This page collects calculated Poisson's ratio and volume per atom for 7 crystals of the Cu3Au type. The calculations were carried out in UPET 0.3.1 at the PET-MAD-S 1.6 level.

<table>
<tr><th>crystal</th><th>Poisson's ratio</th><th>volume per atom (Å³)</th></tr>
<tr><td>Al3In</td><td>0.41</td><td>18.255</td></tr>
<tr><td>Cu3Ag</td><td>0.34</td><td>12.981</td></tr>
<tr><td>Cu3Rh</td><td>0.32</td><td>12.163</td></tr>
<tr><td>AlCu3</td><td>0.29</td><td>12.111</td></tr>
<tr><td>Pt3Sn</td><td>0.37</td><td>16.216</td></tr>
<tr><td>Th3Y</td><td>0.25</td><td>31.790</td></tr>
<tr><td>InCu3</td><td>0.32</td><td>13.837</td></tr>
</table>

The volume per atom of Th3Y, 31.790 Å³, is the largest value in the table. At the other end, 12.111 Å³ is obtained for AlCu3. The Poisson's ratio cannot be told from the volume per atom here, since no clear relation between the two is found. A mean volume per atom of 12.773 Å³ is found for the 4 crystals that contain copper, compared with 22.087 Å³ for the rest.